**Calculated mean nearest-neighbour distance, minimum direct gap and energy above the bulk for sheets that contain gallium**

Calculated quantities: mean nearest-neighbour distance, minimum direct gap and energy above the bulk. Set: 8 sheets that contain gallium. Method: LDA. Program: GPAW 26.7.0.

| crystal | form | mean nearest-neighbour distance (Å) | minimum direct gap (eV) | energy above the bulk (J/m²) |
|---|---|---|---|---|
| GaS | 4 layers | 2.3258 | 1.903 | 0.14 |
| Ga2SeS | single layer | 2.3827 | 2.386 | 0.14 |
| GaInS2 | 2 layers | 2.4124 | 1.547 | 0.16 |
| GaSe | 2 layers | 2.4293 | 1.608 | 0.14 |
| Ga2TeSe | single layer | 2.4757 | 1.250 | 0.16 |
| GaTe | 2 layers | 2.5231 | 1.344 | 0.17 |
| GaInSe2 | single layer | 2.5267 | 1.679 | 0.17 |
| GaInTeSe | 3 layers | 2.5980 | 0.917 | 0.16 |

The largest mean nearest-neighbour distance in the table belongs to GaInTeSe (2.5980 Å), the smallest to GaS (2.3258 Å). The data show a tendency for a larger mean nearest-neighbour distance to go with a higher energy above the bulk. The tendency does not hold for GaInTeSe compared with GaTe. Although the mean nearest-neighbour distance of GaInTeSe is larger (2.5980 Å against 2.5231 Å), its energy above the bulk, 0.16 J/m², is lower than the 0.17 J/m² of GaTe.